**Mean nearest-neighbour distance and surface energy for a set of films that contain antimony**

We report here the mean nearest-neighbour distance and surface energy of 10 films that contain antimony. Each value comes from a SevenNet-l3i5+D3(BJ) calculation run in SevenNet 0.13.0.

```
crystal            crystal structure    film  mean nearest-neighbour distance (Å)  surface energy (J/m²)
InSb(10-10)                 wurtzite   3.9 Å                               2.8506                   0.42
Sb4Te3Se3(010)                  C2/m   6.2 Å                               2.7393                   0.56
Sr2Ca2BiSbO(100)                I4mm   4.8 Å                               2.7224                   0.74
In3SbAs2(11-20)                 P3m1   6.6 Å                               2.6898                   0.55
AlSb(110)                zinc blende   8.7 Å                               2.6462                   0.68
LuScNi2Sb2(11-20)                R3m   8.6 Å                               2.6153                   1.63
GaInSbAs(010)                   Pmm2  11.0 Å                               2.6130                   0.61
AlIn2SbAs2(100)                 Imm2   8.5 Å                               2.5983                   0.63
KSbO3(10-11)                     R-3   4.5 Å                               2.0962                   0.72
RbSbF6(11-20)                    R-3  15.5 Å                               2.0437                   0.19
```

The mean nearest-neighbour distance ranges from 2.0437 Å for RbSbF6(11-20) to 2.8506 Å for InSb(10-10). Comparing the mean nearest-neighbour distance with the surface energy across the table reveals no consistent pattern. AlSb(110) and LuScNi2Sb2(11-20) have nearly the same mean nearest-neighbour distance (2.6462 Å and 2.6153 Å), but their surface energy differs clearly: 0.68 J/m² against 1.63 J/m².